Using PBE in Quantum ESPRESSO, we computed the band gap and electron affinity of 10 films with (110) faces. The table summarizes what came out. Keep in mind that the geometries come from an earlier relaxation with PBEsol.

| crystal | crystal structure | film | band gap (eV) | electron affinity (eV) |
|---|---|---|---|---|
| InN(110) | – | 11 Å, In at the surface | 0.43 | 4.78 |
| CdO(110) | zinc blende | 3.6 Å | 0.98 | 4.68 |
| GaP(110) | zinc blende | 15.4 Å | 1.09 | 4.20 |
| GaAlN2(110) | P4/mmm | 4.1 Å | 1.14 | 3.25 |
| CdTe(110) | zinc blende | 13.8 Å | 1.29 | 3.91 |
| AlP(110) | zinc blende | 7.7 Å | 1.41 | 4.37 |
| SiC(110) | zinc blende | 15.4 Å, H-capped | 1.68 | 3.39 |
| Si(110) | diamond | 3.8 Å, H-capped | 2.14 | 2.97 |
| SiGe(110) | zinc blende | 3.9 Å, H-capped | 2.16 | 2.83 |
| ZnS(110) | zinc blende | 3.8 Å | 2.86 | 3.19 |

Sorting by electron affinity and by band gap gives broadly opposite orders, since crystals with a larger electron affinity tend to have a smaller band gap. AlP(110) and GaAlN2(110) go against this tendency. The electron affinity of AlP(110) (4.37 eV) is larger than that of GaAlN2(110) (3.25 eV), yet its band gap (1.41 eV) is larger than the band gap of GaAlN2(110) (1.14 eV). The electron affinity spans a range from 2.83 eV for SiGe(110) up to 4.78 eV for InN(110).